# Calculated Fermi velocity and density of states near the Fermi level for crystals that contain hafnium

The table lists 9 crystals that contain hafnium with their Fermi velocity and density of states near the Fermi level. Every value comes from my LDA (VWN) calculations in FLEUR MaX-R8.1. The atomic positions and cells were taken from a prior PBEsol relaxation.

```
crystal   structure  mean Fermi velocity (×10⁵ m/s)  DOS within 0.2 eV of the Fermi level (states/eV per atom)
HfIn      CsCl type                           3.717                                                       1.30
ScHfGaAu      F-43m                           2.040                                                       1.27
HfSb      CsCl type                           4.554                                                       1.03
Zr3Hf         P-6m2                           3.033                                                       1.00
Hf3Zn          Pmm2                           2.119                                                       0.89
HfTaSi2        R-3m                           4.677                                                       0.55
HfAu2        I4/mmm                           3.033                                                       0.49
YHfN2        P4/mmm                           9.314                                                       0.21
HfWN2         P-6m2                           2.826                                                       0.18
```

In this table, Fermi velocity does not follow density of states near the Fermi level in any consistent direction. Of all the crystals here, YHfN2 has the highest Fermi velocity, 9.314 ×10⁵ m/s, and ScHfGaAu the lowest Fermi velocity, 2.040 ×10⁵ m/s.